Log entry: effective electron mass and band gap of crystals that contain antimony

For 11 crystals that contain antimony I ran PBEsol calculations in VASP 6.6.1 to get the effective electron mass and band gap. The values are in the table.

```
crystal,structure,electron mass (mₑ),band gap (eV)
Ga4SbAsP2,I-4,0.065,0.685
Al4In2Sb3As3,Cm,0.057,0.315
BaSr2CaSb2O,I4mm,0.187,0.790
Al4GaSb2AsP2,C2,0.185,0.692
PbSb2O6,R3,1.064,0.949
Al4Bi2SbAs,P-42m,0.028,0.300
NbSbO5,Cmc2_1,1.451,2.510
Ga6Sb2AsP3,P1,0.054,0.500
BaSbO3,R-3,0.275,0.577
MgGeSb2,Pna2_1,0.045,0.371
Mn2BiSbSe4I2,Cm,0.950,0.343
```

Where the band gap is larger, the effective electron mass is usually larger too. The rule is not strict. Compare Ga4SbAsP2 and Mn2BiSbSe4I2. The band gap of Ga4SbAsP2 is larger (0.685 eV against 0.343 eV), and still its effective electron mass is smaller (0.065 mₑ against 0.950 mₑ). Al4GaSb2AsP2 and BaSbO3 likewise do not fit. I get a larger band gap for Al4GaSb2AsP2 (0.692 eV) than for BaSbO3 (0.577 eV), and still the effective electron mass of Al4GaSb2AsP2 (0.185 mₑ) is smaller than that of BaSbO3 (0.275 mₑ). I split the table: the 5 crystals that contain arsenic average 0.078 mₑ in effective electron mass, the remaining ones 0.662 mₑ. I get the smallest effective electron mass for Al4Bi2SbAs (0.028 mₑ) and the largest effective electron mass for NbSbO5 (1.451 mₑ).

Band gaps from PBEsol are usually smaller than measured ones.